# Maximum zone-centre phonon frequency without LO shift and lattice parameter c of crystals of the WC type

So what's in the table: 15 crystals of the WC type, with maximum zone-centre phonon frequency without LO shift and lattice parameter c for each, worked out using PBE in Quantum ESPRESSO 7.5.

```
crystal,"max. phonon at Γ, no LO shift (cm⁻¹)",c (Å)
VN,584.43,2.65
MoC,590.57,2.83
WC,606.95,2.85
MoN,481.04,2.85
NbC,483.79,2.88
NbN,520.43,2.88
TaN,531.96,2.90
WN,463.05,2.91
MoP,399.02,3.20
NbP,359.22,3.34
TaAs,241.15,3.49
NbAs,257.56,3.49
MoSb,242.74,3.61
TiCu,238.54,4.56
ZrHf,125.57,5.12
```

The highest maximum zone-centre phonon frequency without LO shift in the table belongs to WC, at 606.95 cm⁻¹, and the lowest to ZrHf, at 125.57 cm⁻¹. Lattice parameter c and maximum zone-centre phonon frequency without LO shift mostly pull in opposite directions in this table. One exception is TaN against MoN: TaN has the larger lattice parameter c (2.90 Å versus 2.85 Å), but its maximum zone-centre phonon frequency without LO shift is higher, 531.96 cm⁻¹ versus 481.04 cm⁻¹. If you split off the 3 crystals that contain carbon, their average maximum zone-centre phonon frequency without LO shift is 560.44 cm⁻¹, compared with 370.39 cm⁻¹ for the others.